The following table gives maximum atomic spin moment and substitution energy for 7 zinc-doped crystals, as calculated by the unnamed code at the PBEsol level.

```
crystal    crystal structure                      defect  max. spin moment of an atom (μB)  substitution energy (eV)
Ti2VPt               Heusler  Zn-doped, cell of 32 atoms                             1.177                       2.2
Sr2TaAlO6              Fm-3m  Zn-doped, cell of 40 atoms                             0.171                       6.3
FeIr4                   I4/m  Zn-doped, cell of 30 atoms                             2.443                       0.1
Al2O3                    R3m  Zn-doped, cell of 35 atoms                             0.102                       5.4
MgGa2GeN4                I-4  Zn-doped, cell of 40 atoms                             0.113                       2.4
GeO2                  P3_121  Zn-doped, cell of 27 atoms                             0.372                       5.4
Fe2Ni                   Immm  Zn-doped, cell of 27 atoms                             2.570                       0.1
```

The data show a general tendency for maximum atomic spin moment to fall as substitution energy rises. One exception: substitution energy is 6.3 eV for Zn-doped Sr2TaAlO6 and 5.4 eV for Zn-doped Al2O3, while maximum atomic spin moment is 0.171 μB for Zn-doped Sr2TaAlO6 and 0.102 μB for Zn-doped Al2O3, so the maximum atomic spin moment of Zn-doped Sr2TaAlO6 is larger despite its higher substitution energy. The 3 crystals that contain oxygen have a mean substitution energy of 5.7 eV. For the others, the mean is 1.2 eV.

Neutral defects only. Atoms added or removed are exchanged with the pure elements.